I ran HSE06 calculations in the unnamed code for 9 crystals of three elements, and the table collects their formation energy, density of states near the Fermi level and volume per atom. The mean atomic mass column comes from the chemical formula alone.

| crystal | structure | formation energy (eV/atom) | mean atomic mass (u) | DOS within 0.2 eV of the Fermi level (states/eV per atom) | volume per atom (Å³) |
|---|---|---|---|---|---|
| NbAl5Rh4 | P4/mmm | -1.163 | 63.95 | 0.2 | 13.8 |
| Ti3VC4 | I4/mmm | -0.910 | 30.32 | 0.2 | 9.6 |
| SrGa3Pt | I4mm | -0.730 | 98.37 | 0.3 | 20.7 |
| TiTa3Si2 | Fmm2 | -0.707 | 107.81 | 0.5 | 15.8 |
| TiNiSi2 | Pmn2_1 | -0.580 | 40.68 | 0.2 | 12.8 |
| La2CuAu | P4/mmm | -0.476 | 134.58 | 0.6 | 26.1 |
| HfTaMo4 | Cmmm | -0.131 | 123.87 | 0.4 | 16.6 |
| Cu4AuSn | C2 | -0.052 | 94.98 | 0.2 | 14.6 |
| Fe2PtPb | F-43m | 0.025 | 128.49 | 0.3 | 16.2 |

Where the volume per atom is larger, the mean atomic mass is usually higher too. One case against the trend: for SrGa3Pt the volume per atom is 20.7 Å³ and the mean atomic mass is 98.37 u, for Fe2PtPb the volume per atom is 16.2 Å³ and the mean atomic mass is 128.49 u. The larger volume per atom here comes with the lower mean atomic mass.